### Calculated band gap, formation energy and maximum atomic spin moment of crystals that contain oxygen

The table below lists the band gap, formation energy and maximum atomic spin moment of 9 crystals that contain oxygen, as I calculated them with rVV10 in VASP. No calculation was needed for the mean atomic mass, since the formula fixes it.

| crystal | band gap (eV) | formation energy (eV/atom) | mean atomic mass (u) | max. spin moment of an atom (μB) |
|---|---|---|---|---|
| NiO (rock salt) | 0.0 | -0.74 | 37 | 1.5 |
| Cu3GeO4 (Cm) | 0.0 | -0.74 | 41 | 0.4 |
| ZnFeO2 (P4mm) | 0.0 | -1.02 | 38 | 2.9 |
| FeClO (Pmmn) | 0.0 | -1.09 | 36 | 3.4 |
| Cr3InCl4O4 (Pmm2) | 0.9 | -1.69 | 40 | 2.8 |
| HfCuGe2O5 (P3m1) | 0.0 | -1.72 | 52 | 0.1 |
| TiCrBr2O2 (Pmm2) | 0.0 | -1.99 | 49 | 3.0 |
| MnCrAl2Cl4O4 (Fmm2) | 0.2 | -2.09 | 31 | 3.7 |
| TiCrCl2O2 (Pmm2) | 0.0 | -2.13 | 34 | 3.0 |

The maximum atomic spin moment of MnCrAl2Cl4O4, 3.7 μB, is the largest in the table, and that of HfCuGe2O5, 0.1 μB, is the smallest. The maximum atomic spin moment and the mean atomic mass tend to move in opposite directions, with some exceptions. The tendency does not hold for TiCrBr2O2 and NiO. The maximum atomic spin moment of TiCrBr2O2 is larger (3.0 μB against 1.5 μB), but its mean atomic mass (49 u) is higher than that of NiO (37 u). Separating out the 4 crystals that contain chlorine gives a mean maximum atomic spin moment of 3.2 μB for them and 1.6 μB for the rest.